**Table: band gaps of crystals that contain oxygen**

Calculations with rVV10 in Quantum ESPRESSO 7.5 gave the band gaps listed here. The table holds 7 crystals that contain oxygen. The atomic positions and cells were first relaxed with r2SCAN. The mean atomic mass is not a calculated result. It follows from the formula.

| crystal | structure | band gap (eV) | mean atomic mass (u) |
|---|---|---|---|
| CaLi2SiO4 | I-42m | 5.374 | 18.25 |
| Sr2ScNbO6 | I4/m | 3.067 | 40.91 |
| NbGaO4 | C2/m | 3.621 | 37.77 |
| Bi2TeO2 | I4/mmm | 0.000 | 115.51 |
| SiO2 | P3_221 | 5.630 | 20.03 |
| HfSnO4 | P-42_1m | 2.607 | 60.20 |
| CuBiO2 | Immm | 0.616 | 76.13 |

The band gap ranges from 0.000 eV for Bi2TeO2 to 5.630 eV for SiO2. Crystals with a larger band gap mostly have a lower mean atomic mass. The tendency does not hold for SiO2 and CaLi2SiO4. The band gap is 5.630 eV for SiO2 and 5.374 eV for CaLi2SiO4. The mean atomic mass is 20.03 u for SiO2 and 18.25 u for CaLi2SiO4, so higher for SiO2.